Listed below are 16 crystals that contain germanium together with their refractive index at 589 nm and extinction coefficient at 193 nm, as calculated in GPAW at the PBEsol level. The mean atomic mass is simply read off from the formula of each crystal, not obtained from the calculations.

| crystal | mean atomic mass (u) | refractive index at 589 nm | extinction coefficient at 193 nm |
|---|---|---|---|
| BeGeP2 (I-42d) | 36 | 4.0 | 2.95 |
| Ge2PN3 (P2_1) | 36 | 3.9 | 1.91 |
| ZnGeO3 (R3c) | 37 | 2.3 | 0.71 |
| MgBeGe2P4 (I-4) | 38 | 4.0 | 2.60 |
| GeSnO4 (I-4) | 43 | 1.9 | 0.27 |
| Cu2GeS3 (Imm2) | 49 | 2.9 | 1.67 |
| Cu2GeS3 (Cc) | 49 | 3.1 | 1.74 |
| TiCoGe (P-62m) | 60 | 3.4 | 1.88 |
| Mo3Si4Ge2 (C2) | 61 | 4.6 | 3.52 |
| Fe2CoGe (F-43m) | 61 | 2.7 | 1.72 |
| CdGeP2 (I-42d) | 62 | 4.3 | 2.52 |
| NiGe (Pnma) | 66 | 3.1 | 2.47 |
| ZnCu2GeSe4 (I-42m) | 73 | 3.1 | 2.18 |
| Mo3SiGe5 (C2) | 75 | 5.0 | 3.62 |
| CdCu2GeSe4 (I-42m) | 79 | 3.0 | 2.09 |
| Cu2HgGeTe4 (I-42m) | 114 | 3.3 | 2.09 |

There is a tendency, rather than a strict rule, for a higher refractive index at 589 nm to accompany a higher extinction coefficient at 193 nm. Compare Ge2PN3 with NiGe. The refractive index at 589 nm is 3.9 for Ge2PN3 and 3.1 for NiGe, so Ge2PN3 has the higher refractive index at 589 nm, but its extinction coefficient at 193 nm is lower: 1.91 against 2.47. The highest extinction coefficient at 193 nm in the table belongs to Mo3SiGe5, at 3.62, and the lowest to GeSnO4, at 0.27.

Calculations of this kind do not show whether all of these crystals can actually be made, and some of them exist only on paper.